The table lists the Debye temperature, formation energy, Poisson's ratio and Young's modulus of 15 crystals of four elements. All values were calculated with SevenNet-l3i5 in SevenNet.

```
crystal      structure  elastic Debye temperature (K)  formation energy (eV/atom)  Poisson's ratio  Young's modulus (GPa)
KNaNb2O6            R3                          324.5                      -2.423             0.40                     63
ZrWMo2N4         P-3m1                          475.0                      -0.565             0.39                    271
MgZn2CdO4         Amm2                          329.8                      -1.583             0.38                     76
NiPd2RuSi4          Pm                          347.6                      -0.545             0.38                    123
Hf3Co3SiGe2        P-6                          311.2                      -0.705             0.34                    154
MnFeNiPt          Pmmm                          308.1                      -0.179             0.34                    148
Hf4Cr2C3N3          Pm                          383.6                      -0.940             0.34                    194
Y2CdSiO6           R-3                          423.1                      -2.694             0.33                    128
CsRb3K2Br6        Cmmm                          124.2                      -1.790             0.33                     14
MnCoPd3Pt3       P-4m2                          312.1                      -0.177             0.33                    200
Cs2HfI3Br3         R3m                           80.3                      -1.591             0.31                      8
Ba2SrNb3O9      P4/mmm                          478.6                      -2.764             0.31                    194
B6Sb3As2P         P31m                          469.6                       0.187             0.27                    174
LaTi2SbO6           Cm                          402.2                      -2.605             0.26                    119
ZrHf2C2N         P-3m1                          513.0                      -1.283             0.25                    349
```

At the top of the range in Young's modulus stands ZrHf2C2N, with 349 GPa. At the bottom stands Cs2HfI3Br3, with 8 GPa. In most cases, a higher Debye temperature goes with a higher Young's modulus. Exceptions may occur. Y2CdSiO6 is an exception. Its Debye temperature is higher than that of MnCoPd3Pt3 (423.1 K against 312.1 K). Yet its Young's modulus, 128 GPa, is lower than that of MnCoPd3Pt3, 200 GPa. Averaged over the 3 crystals that contain nitrogen, the Young's modulus is 271 GPa. Averaged over the others, it is 117 GPa.

Calculations of this kind do not show whether all of these crystals can be made. Some of them exist only on paper.